For 7 crystals that contain zinc, we calculated the maximum zone-centre phonon frequency without LO shift and Fermi velocity with r2SCAN as implemented in the unnamed code.

| crystal | structure | max. phonon at Γ, no LO shift (cm⁻¹) | mean Fermi velocity (×10⁵ m/s) |
|---|---|---|---|
| ThZn2 | P6/mmm | 190.95 | 3.5 |
| ZnCuS2 | P3m1 | 326.68 | 4.0 |
| Zn2Sn | antifluorite | 142.34 | 11.8 |
| ZnGaAu | half-Heusler | 154.54 | 12.6 |
| ZnCu2Ag | Heusler | 199.55 | 12.9 |
| ZnIn2Ag | Heusler | 93.37 | 14.5 |
| ZnAl | R-3m | 288.62 | 15.0 |

Across the table, the maximum zone-centre phonon frequency without LO shift spans from 93.37 cm⁻¹ for ZnIn2Ag up to 326.68 cm⁻¹ for ZnCuS2. The data give no clear sign that the Fermi velocity depends on the maximum zone-centre phonon frequency without LO shift.